The table lists the distance to the site's neighbours and change in volume per atom of 18 aluminium-doped crystals, calculated with MACE-MPA-0 in MACE.

| crystal | crystal structure | defect | mean distance to neighbours (Å) | change in volume (%) |
|---|---|---|---|---|
| SiGeO4 | I-4 | Al-doped, +2.25% biaxial strain in the (001) plane, cell of 24 atoms | 1.76 | 1.0 |
| MgZn2O3 | Imm2 | Al-doped, cell of 30 atoms | 1.81 | −0.6 |
| Mg2ZnCdO4 | Amm2 | Al-doped, cell of 32 atoms | 1.83 | −0.5 |
| Mg3ZnF8 | Pmmm | Al-doped, cell of 36 atoms | 1.86 | −0.2 |
| ZnSiO3 | R32 | Al-doped, cell of 40 atoms | 1.94 | 0.8 |
| SnSiO4 | Cmmm | Al-doped, +1% biaxial strain in the (001) plane, cell of 24 atoms | 1.95 | −2.6 |
| GeC | wurtzite | Al-doped, cell of 48 atoms | 2.03 | −0.4 |
| HfSiC2 | R3m | Al-doped, cell of 28 atoms | 2.20 | 1.4 |
| Mg3TeSeS | P3m1 | Al-doped, cell of 24 atoms | 2.44 | −2.0 |
| SiGe5 | C2/m | Al-doped, cell of 24 atoms | 2.47 | 0.5 |
| Ge7Sn | Amm2 | Al-doped, cell of 32 atoms | 2.47 | −1.2 |
| Si7Ge | R3 | Al-doped, cell of 32 atoms | 2.49 | 0.4 |
| ZrNiSn | I-4m2 | Al-doped, −1% biaxial strain in the (001) plane, cell of 24 atoms | 2.60 | −0.5 |
| MnZn | CsCl type | Al-doped, cell of 32 atoms | 2.62 | −0.3 |
| MgCuSn | half-Heusler | Al-doped, cell of 24 atoms | 2.62 | −1.0 |
| GaSb | zinc blende | Al-doped, cell of 54 atoms | 2.68 | 0.0 |
| Pb7Se2S5 | P-1 | Al-doped, cell of 28 atoms | 2.79 | −0.2 |
| Zn3Ag3Sn2 | Pmm2 | Al-doped, cell of 32 atoms | 2.89 | −1.8 |

- Of the crystals in the table, Al-doped HfSiC2 has the largest change in volume per atom, 1.4 %, and Al-doped SnSiO4 the smallest change in volume per atom, −2.6 %.
- Knowing the change in volume per atom of a crystal here says little about its distance to the site's neighbours.
- Taking the 5 crystals that contain tin as a group, their mean change in volume per atom is −1.4 %, against 0.0 % for all others.